Here we compare 11 crystals of space group I4/mmm that contain nitrogen by their densities. The values are not measured but calculated, with PBE in VASP 6.6.1. Note the difference in kind: the mean atomic mass comes from the formula, not from the calculations.

| crystal | density (g/cm³) | mean atomic mass (u) |
|---|---|---|
| Hf4N | 13.09 | 146 |
| Ho2Sb2N | 7.89 | 117 |
| La3N2 | 5.09 | 89 |
| LaLu2N3 | 6.86 | 88 |
| LiPr3N2 | 5.21 | 76 |
| Zr2MnN2 | 7.09 | 53 |
| RbN | 2.90 | 50 |
| Mg3Sn2N2 | 4.46 | 48 |
| CrN2 | 4.31 | 27 |
| GaAl3N4 | 4.89 | 26 |
| Al2B2N | 2.44 | 18 |

- Crystals with a higher density mostly have a higher mean atomic mass as well.
- Compare Zr2MnN2 with La3N2. The density of Zr2MnN2 is 7.09 g/cm³, that of La3N2 5.09 g/cm³, and yet the mean atomic mass of Zr2MnN2 (53 u) is lower than that of La3N2 (89 u).
- Density is the mean atomic mass divided by the volume per atom. For La3N2 the mean atomic mass is larger than for Zr2MnN2, but the volume per atom is 29.00 Å³ against 12.43 Å³, and this extra room is why La3N2 ends up less dense.